**Calculated change in volume per atom, distance to the site's neighbours and maximum gap near the Fermi level, point defects in crystals that contain silicon**

For 10 point defects in crystals that contain silicon, the change in volume per atom, distance to the site's neighbours and maximum gap near the Fermi level were calculated with PBE using VASP. The results are tabulated below.

| crystal | crystal structure | defect | change in volume (%) | mean distance to neighbours (Å) | max. gap near the Fermi level (eV) |
|---|---|---|---|---|---|
| ZrHfSi2O8 | I-4m2 | 4.17% N | 0.643 | 1.718 | 3.3 |
| Si3GeO8 | C2 | 12.5% N | 2.408 | 1.781 | 3.2 |
| Si2GeN4 | Pm | 12.5% C | 2.695 | 1.830 | 2.0 |
| Si3Ge3N8 | Pm | O-doped, cell of 28 atoms | 1.595 | 1.868 | 2.1 |
| ZrSi5C6 | R3 | 16.7% N | -0.340 | 2.041 | 1.1 |
| Si5Ge2 | Imma | 12.5% C | -4.415 | 2.062 | 0.5 |
| VCoSi | half-Heusler | 12.5% Ti | 1.009 | 2.400 | 0.5 |
| Si | diamond | As-doped, cell of 32 atoms | 0.029 | 2.443 | 0.5 |
| HfNiSi | I-4m2 | Ge-doped, −0.75% biaxial strain in the (001) plane, cell of 24 atoms | 0.280 | 2.526 | 0.6 |
| Si7Ge | C2/m | 3.57% In | 1.811 | 2.564 | 0.5 |

In most cases, a crystal with a larger distance to the site's neighbours showed a smaller maximum gap near the Fermi level. Ge-doped HfNiSi and Si5Ge2 with 12.5% C were one exception. Although Ge-doped HfNiSi had the larger distance to the site's neighbours (2.526 Å, against 2.062 Å for Si5Ge2 with 12.5% C), its maximum gap near the Fermi level of 0.6 eV was larger than the 0.5 eV of Si5Ge2 with 12.5% C.